The table below lists the longitudinal speed of sound, lattice parameter a and transverse speed of sound of 7 crystals of space group Pm-3m that contain oxygen, as calculated with LDA in Quantum ESPRESSO 7.5. The mean atomic mass is not a result of the calculations. It follows directly from the chemical formula.

<table>
<tr><th>crystal</th><th>longitudinal speed of sound (km/s)</th><th>mean atomic mass (u)</th><th>a (Å)</th><th>transverse speed of sound (km/s)</th></tr>
<tr><td>Mg3ZnO4</td><td>8.616</td><td>25</td><td>4.178</td><td>5.1</td></tr>
<tr><td>BaMg3O4</td><td>6.945</td><td>34</td><td>4.736</td><td>3.9</td></tr>
<tr><td>Ca4SeO3</td><td>6.933</td><td>36</td><td>5.081</td><td>4.2</td></tr>
<tr><td>BaSr3O4</td><td>5.577</td><td>58</td><td>5.184</td><td>3.2</td></tr>
<tr><td>Ca4Se3O</td><td>5.557</td><td>52</td><td>5.602</td><td>3.3</td></tr>
<tr><td>Ba3MgO4</td><td>5.207</td><td>63</td><td>5.286</td><td>2.8</td></tr>
<tr><td>Ba3CdO4</td><td>4.690</td><td>74</td><td>5.304</td><td>2.5</td></tr>
</table>

The highest transverse speed of sound in the table belongs to Mg3ZnO4, at 5.1 km/s, and the lowest to Ba3CdO4, at 2.5 km/s. On the whole, the transverse speed of sound is lower where the mean atomic mass is higher, though the tendency is not without exceptions.

Not every pair fits, however. For Ca4SeO3 and BaMg3O4 the mean atomic mass is 36 u and 34 u, and the transverse speed of sound is 4.2 km/s and 3.9 km/s, so the higher mean atomic mass here goes with the higher transverse speed of sound. Dividing the table into the 4 crystals that contain barium and those that do not gives mean transverse speed of sound values of 3.1 km/s and 4.2 km/s respectively.